## Crystals of space group Im-3m that contain oxygen: density and lattice parameter a

For 10 crystals of space group Im-3m that contain oxygen I calculated the density and lattice parameter a with SevenNet-0, using SevenNet 0.13.0, and collected the results below. Mean atomic mass is listed for reference. It follows from the formula.

| crystal | density (g/cm³) | mean atomic mass (u) | a (Å) |
|---|---|---|---|
| Ba4Sn3PbO12 | 7.154 | 65 | 8.461 |
| Ba4HfSn3O12 | 7.197 | 64 | 8.381 |
| Ba4ZrSn3O12 | 6.642 | 59 | 8.408 |
| Ba4TiSn3O12 | 6.661 | 57 | 8.296 |
| Na4Ta3NbO12 | 6.016 | 46 | 7.978 |
| La4Al3FeO12 | 6.449 | 44 | 7.694 |
| Ba3CaTi4O12 | 5.422 | 42 | 7.999 |
| La3YAl4O12 | 6.151 | 40 | 7.577 |
| LaY3Al4O12 | 5.594 | 35 | 7.482 |
| BaCa3Ti4O12 | 4.400 | 32 | 7.851 |

The largest lattice parameter a belongs to Ba4Sn3PbO12 (8.461 Å), the smallest to LaY3Al4O12 (7.482 Å). Lattice parameter a and mean atomic mass tend to move together here. The crystals with a larger lattice parameter a mostly show a higher mean atomic mass. Compare BaCa3Ti4O12 and La3YAl4O12: BaCa3Ti4O12 has a lattice parameter a of 7.851 Å and La3YAl4O12 one of 7.577 Å, so BaCa3Ti4O12 has the larger lattice parameter a. Its mean atomic mass is lower, though: 32 u for BaCa3Ti4O12, 40 u for La3YAl4O12.